The mean nearest-neighbour distance and density of crystals with the rock-salt structure

The table below holds 7 crystals with the rock-salt structure. Its columns give the mean nearest-neighbour distance and density. The values come from calculations with rMS-RPBEl in VASP 6.6.1. The mean atomic mass follows from the formula, not from the calculations.

```
crystal  mean atomic mass (u)  mean nearest-neighbour distance (Å)  density (g/cm³)
ZrC                        52                               2.3567            6.548
CdO                        64                               2.3877            7.832
CdSe                       96                               2.8615            6.782
TaC                        96                               2.2306           14.434
HgO                       108                               2.4582           12.106
CdTe                      120                               3.0417            7.081
PbSe                      143                               3.0990            7.983
```

- The range of the mean nearest-neighbour distance runs from 2.2306 Å for TaC to 3.0990 Å for PbSe.
- A higher mean atomic mass usually means a larger mean nearest-neighbour distance in this table. The link is a tendency, not an exact one.
- An exception appears with TaC and CdO. Of the two, TaC has the higher mean atomic mass: 96 u versus 64 u. Its mean nearest-neighbour distance, however, is smaller: 2.2306 Å versus 2.3877 Å.